The net spin moment per atom and work function of 7 films with (111) faces that contain platinum were obtained from r2SCAN calculations run in the unnamed plane-wave code, and the results are tabulated here. The crystal structures had been relaxed with PBEsol before these calculations.

```json
[
  {"crystal": "Ti2Co3Pt3(111)", "crystal structure": "–", "film": "8 Å, Pt at the surface", "net moment per atom (μB)": 0.41, "work function (eV)": 5.288},
  {"crystal": "Fe2Ni3Pt3(111)", "crystal structure": "–", "film": "8 Å, Pt at the surface", "net moment per atom (μB)": 1.15, "work function (eV)": 5.285},
  {"crystal": "MnPt3(111)", "crystal structure": "Cu3Au type", "film": "20.1 Å", "net moment per atom (μB)": 1.16, "work function (eV)": 5.173},
  {"crystal": "Fe6AuPt(111)", "crystal structure": "–", "film": "8 Å, Au at the surface", "net moment per atom (μB)": 2.25, "work function (eV)": 5.051},
  {"crystal": "Fe3Pt(111)", "crystal structure": "Cu3Au type", "film": "6.4 Å", "net moment per atom (μB)": 2.32, "work function (eV)": 4.957},
  {"crystal": "Fe6PdPt(111)", "crystal structure": "–", "film": "8 Å, Pd at the surface", "net moment per atom (μB)": 2.30, "work function (eV)": 4.888},
  {"crystal": "Fe6NiPt(111)", "crystal structure": "–", "film": "8 Å, Ni at the surface", "net moment per atom (μB)": 2.34, "work function (eV)": 4.844}
]
```

- The calculated net spin moment per atom was largest for Fe6NiPt(111) (2.34 μB) and smallest for Ti2Co3Pt3(111) (0.41 μB).
- In most cases, a larger work function went with a smaller net spin moment per atom.
- One counterexample was Fe3Pt(111), whose work function of 4.957 eV was larger than that of Fe6PdPt(111), at 4.888 eV. Its net spin moment per atom, 2.32 μB, was nevertheless larger than the 2.30 μB found for Fe6PdPt(111).